## Table of density and mean nearest-neighbour distance: crystals of space group P-6m2

This table holds calculated density and mean nearest-neighbour distance for 17 crystals of space group P-6m2. The calculations were done in UPET at the PET-OMat-S level. The mean atomic mass column needs no calculation, since it follows from the formula alone. It should be remembered that not all of these crystals need be makeable. The calculations do not decide this, and some exist only on paper.

<table>
<tr><th>crystal</th><th>density (g/cm³)</th><th>mean atomic mass (u)</th><th>mean nearest-neighbour distance (Å)</th></tr>
<tr><td>NbAlW</td><td>9.9</td><td>101</td><td>2.6965</td></tr>
<tr><td>LaGaIn</td><td>6.6</td><td>108</td><td>2.9173</td></tr>
<tr><td>YBe2BrN2</td><td>4.8</td><td>36</td><td>2.0426</td></tr>
<tr><td>Ni2TeSe</td><td>7.9</td><td>81</td><td>2.5672</td></tr>
<tr><td>Co2PdPtGe2</td><td>11.3</td><td>94</td><td>2.5151</td></tr>
<tr><td>NbMoN2</td><td>8.6</td><td>54</td><td>2.1811</td></tr>
<tr><td>Rh9Mo</td><td>11.9</td><td>102</td><td>2.6893</td></tr>
<tr><td>Ir3Ru3W2</td><td>17.9</td><td>156</td><td>2.7096</td></tr>
<tr><td>AlInP2</td><td>3.7</td><td>51</td><td>2.5053</td></tr>
<tr><td>ScGa3N4</td><td>5.4</td><td>39</td><td>2.0110</td></tr>
<tr><td>Hg2AsF</td><td>8.3</td><td>124</td><td>2.6605</td></tr>
<tr><td>Li6CS</td><td>1.4</td><td>11</td><td>2.1550</td></tr>
<tr><td>ScBN2</td><td>3.3</td><td>21</td><td>1.9251</td></tr>
<tr><td>Cu2TeSe</td><td>7.3</td><td>83</td><td>2.6403</td></tr>
<tr><td>Ta2Nb3N5</td><td>10.7</td><td>71</td><td>2.2360</td></tr>
<tr><td>Ni2Ir2SiGe</td><td>13.0</td><td>100</td><td>2.4379</td></tr>
<tr><td>TaMo2C3</td><td>10.5</td><td>68</td><td>2.2006</td></tr>
</table>

On the whole, a larger mean nearest-neighbour distance goes together with a higher mean atomic mass in this table. The tendency does not hold for Ni2TeSe and Ni2Ir2SiGe. With 2.5672 Å against 2.4379 Å, Ni2TeSe has the larger mean nearest-neighbour distance, but with 81 u against 100 u, its mean atomic mass is lower. Of the crystals in the table, LaGaIn has the largest mean nearest-neighbour distance (2.9173 Å) and ScBN2 the smallest (1.9251 Å).